The following table reports the linear thermal expansion coefficient at 300 K, Poisson's ratio and lattice parameter a of 10 crystals of space group P-43m that contain antimony. All values were computed at the PBEsol level with VASP 6.6.1.

| crystal | linear thermal expansion at 300 K (×10⁻⁶/K) | Poisson's ratio | a (Å) |
|---|---|---|---|
| Lu3YPt4Sb4 | 9.2 | 0.2948 | 6.47 |
| Ga4Sb3P | 6.0 | 0.2525 | 5.94 |
| AlIn3Sb4 | 4.9 | 0.2885 | 6.43 |
| Ga4SbP3 | 5.7 | 0.2448 | 5.61 |
| TaNb3Ru4Sb4 | 5.8 | 0.3295 | 6.12 |
| Al4SbP3 | 3.4 | 0.2758 | 5.64 |
| In4SbP3 | 4.9 | 0.2975 | 6.04 |
| B4SbP3 | 3.5 | 0.1557 | 4.70 |
| Y3ScPt4Sb4 | 9.3 | 0.2930 | 6.48 |
| LuY3Ni4Sb4 | 10.5 | 0.2441 | 6.25 |

- The linear thermal expansion coefficient at 300 K ranges from 3.4 ×10⁻⁶/K for Al4SbP3 to 10.5 ×10⁻⁶/K for LuY3Ni4Sb4.
- There is a tendency for the lattice parameter a to increase along with the linear thermal expansion coefficient at 300 K: crystals with a larger linear thermal expansion coefficient at 300 K mostly have a larger lattice parameter a.
- Not all crystals follow this pattern. The linear thermal expansion coefficient at 300 K is larger for Ga4Sb3P (6.0 ×10⁻⁶/K) than for AlIn3Sb4 (4.9 ×10⁻⁶/K), whereas the lattice parameter a of Ga4Sb3P (5.94 Å) is smaller than that of AlIn3Sb4 (6.43 Å).
- The series B4SbP3 3.5 ×10⁻⁶/K, Al4SbP3 3.4 ×10⁻⁶/K, Ga4SbP3 5.7 ×10⁻⁶/K, In4SbP3 4.9 ×10⁻⁶/K shows no monotonic trend in the linear thermal expansion coefficient at 300 K down the group.
- Separating the 3 crystals that contain yttrium from the others gives mean values of the linear thermal expansion coefficient at 300 K of 9.7 ×10⁻⁶/K and 4.9 ×10⁻⁶/K, respectively.